Here, 9 crystals of space group I-42m are listed with their effective hole mass and Debye temperature. Each value was computed with PBEsol in VASP.

\begin{tabular}{lrr}
\hline
crystal & hole mass (mₑ) & elastic Debye temperature (K) \\
\hline
ZnAl2SiAs4 & 0.209 & 370 \\
CaZn3O4 & 1.062 & 352 \\
ZnCu2GeS4 & 0.268 & 358 \\
Zn2AlCuS4 & 0.575 & 378 \\
Zn2GaCuS4 & 0.407 & 362 \\
MgZn3Se4 & 0.279 & 261 \\
Ga3InP4 & 0.200 & 389 \\
Al4As3P & 0.259 & 409 \\
AlCd2AuTe4 & 0.122 & 172 \\
\hline
\end{tabular}

CaZn3O4 has an effective hole mass of 1.062 mₑ. This is the largest effective hole mass in the table. AlCd2AuTe4 has the smallest effective hole mass, at 0.122 mₑ. In this table, the effective hole mass and the Debye temperature are not clearly related. A mean effective hole mass of 0.467 mₑ is found for the 6 crystals that contain zinc. The remaining crystals give a mean of 0.194 mₑ.